Crystals of space group P3m1 that contain oxygen: formation energy, band gap and mean nearest-neighbour distance

This table lists the formation energy, band gap and mean nearest-neighbour distance of 6 crystals of space group P3m1 that contain oxygen, which I calculated with HSE06 in VASP.

\begin{tabular}{lrrr}
\hline
crystal & formation energy (eV/atom) & band gap (eV) & mean nearest-neighbour distance (Å) \\
\hline
TiSi3O8 & -3.007 & 6.128 & 1.621 \\
Si3SnO8 & -2.494 & 5.215 & 1.625 \\
Ti3SiO8 & -3.131 & 5.106 & 1.718 \\
SiSn3O8 & -1.669 & 3.909 & 1.776 \\
AlAgO2 & -2.005 & 2.735 & 1.977 \\
YBiO3 & -2.379 & 3.750 & 2.290 \\
\hline
\end{tabular}

In this table TiSi3O8 reaches the largest band gap, 6.128 eV, while AlAgO2 has the smallest band gap, 2.735 eV. As a rule, the band gap is smaller where the mean nearest-neighbour distance is larger, though not in every case. Compare YBiO3 with AlAgO2. With 2.290 Å against 1.977 Å, YBiO3 has a larger mean nearest-neighbour distance, yet its band gap of 3.750 eV is larger than the 2.735 eV of AlAgO2.